## Computed density and volume per atom of crystals that contain niobium

This table covers 11 crystals that contain niobium. Their density and volume per atom were obtained from calculations with SOGGA in VASP. The mean atomic mass is not a calculated result but follows directly from the chemical formula.

```
crystal,density (g/cm³),volume per atom (Å³),mean atomic mass (u)
LiNbO2 (P6_3/mmc),5.87,9.3,32.96
TiNbCN (P4mm),6.82,10.2,41.70
NbN (WC type),8.40,10.6,53.46
ZrNb3C4 (Cmmm),7.68,11.3,52.25
TaNbC2 (P-6),10.46,11.8,74.47
Nb3B2 (P4/mbm),8.09,12.3,60.07
NbCu6Mo (P4/mmm),9.41,12.6,71.27
NbAl6Mo (P4/mmm),4.80,15.2,43.84
Nb6AlSnC2 (Fm-3m),7.71,15.7,72.72
Nb3Ru (Fm-3m),9.79,16.1,94.95
TaNb3 (Fm-3m),10.95,17.4,114.92
```

A higher mean atomic mass tends to go with a larger volume per atom, although not in every case. Take TaNbC2 and NbAl6Mo. The mean atomic mass of TaNbC2 is higher, 74.47 u against 43.84 u, but its volume per atom, 11.8 Å³, is smaller than that of NbAl6Mo, 15.2 Å³. TaNb3 shows the largest volume per atom in the table (17.4 Å³), while LiNbO2 shows the smallest volume per atom (9.3 Å³).